For 12 crystals of two elements, the volume per atom, band gap, density and transverse speed of sound were calculated with r2SCAN+D3(BJ), using the unnamed plane-wave code, and the results are collected in the following table.

| crystal | structure | volume per atom (Å³) | band gap (eV) | density (g/cm³) | transverse speed of sound (km/s) |
|---|---|---|---|---|---|
| ScN | rock salt | 11.2 | 0.3 | 4.4 | 6.31 |
| TeSe5 | C2 | 28.3 | 0.9 | 5.1 | 1.44 |
| Y2O3 | P-3m1 | 13.4 | 4.7 | 5.6 | 3.13 |
| InAs | zinc blende | 28.1 | 0.2 | 5.6 | 2.28 |
| TeSe | C2 | 30.4 | 0.6 | 5.6 | 1.51 |
| CdTe | wurtzite | 34.6 | 1.3 | 5.8 | 1.53 |
| ZrSe2 | P2_1/c | 23.2 | 0.6 | 5.9 | 2.43 |
| Te5Se | C2 | 33.1 | 0.5 | 6.0 | 1.54 |
| ZrTe2 | Pa-3 | 30.1 | 0.0 | 6.4 | 1.99 |
| PdTe2 | CdI2 type | 24.3 | 0.0 | 8.2 | 1.86 |
| TaP | I4_1md | 15.5 | 0.0 | 11.3 | 3.48 |
| TaAs | I4_1md | 17.1 | 0.0 | 12.4 | 3.00 |

As a rule, though not without exceptions, the transverse speed of sound is lower for those crystals whose volume per atom is larger. An exception to this is found in Te5Se and TeSe5. The volume per atom of Te5Se is larger (33.1 Å³ against 28.3 Å³), yet its transverse speed of sound is higher, at 1.54 km/s compared with 1.44 km/s. Of the crystals listed, ScN has the highest transverse speed of sound (6.31 km/s), while TeSe5 has the lowest transverse speed of sound (1.44 km/s). The table may be divided into the 6 crystals that contain tellurium and the others. The mean transverse speed of sound is 1.65 km/s in the first group and 3.44 km/s in the second.